The following table contains calculated band gap, density of states near the Fermi level and mean nearest-neighbour distance for 10 films that contain barium. All calculations used PBEsol and were run in SIESTA.

```
crystal,crystal structure,film,band gap (eV),DOS within 0.2 eV of the Fermi level (states/eV per atom),mean nearest-neighbour distance (Å)
BaSn(001),Cmcm,9.5 Å,0.00,0.9,3.266
BaMn2P2(101),–,"7 Å, P at the surface",0.00,0.8,2.428
BaMn2SbP(101),–,"7 Å, Sb at the surface",0.00,0.8,2.490
Ba2Mg(101),I4/mcm,8.4 Å,0.00,1.2,3.538
BaSi2(11-20),CdI2 type,6.1 Å,0.00,0.5,2.755
BaSrLa2(11-20),–,"8 Å, Ba at the surface",0.00,1.9,3.679
BaMn2AsP(101),–,"7 Å, As at the surface",0.00,0.8,2.462
BaNiS2(100),P4/nmm,6.5 Å,0.00,0.7,2.440
Ba2MoO4(001),I4/mmm,20.2 Å,0.00,0.4,2.222
BaNi2As2(001),C2/m,7.8 Å,0.00,0.8,2.486
```

Crystals with a larger mean nearest-neighbour distance generally also have a higher density of states near the Fermi level, although the trend is not without exceptions. The trend does not hold for BaSi2(11-20) and BaMn2P2(101). The mean nearest-neighbour distance is larger for BaSi2(11-20) (2.755 Å) than for BaMn2P2(101) (2.428 Å), but the density of states near the Fermi level of BaSi2(11-20), 0.5 states/eV per atom, is lower than the 0.8 states/eV per atom of BaMn2P2(101). The values of mean nearest-neighbour distance span the interval between 2.222 Å, for Ba2MoO4(001), and 3.679 Å, for BaSrLa2(11-20).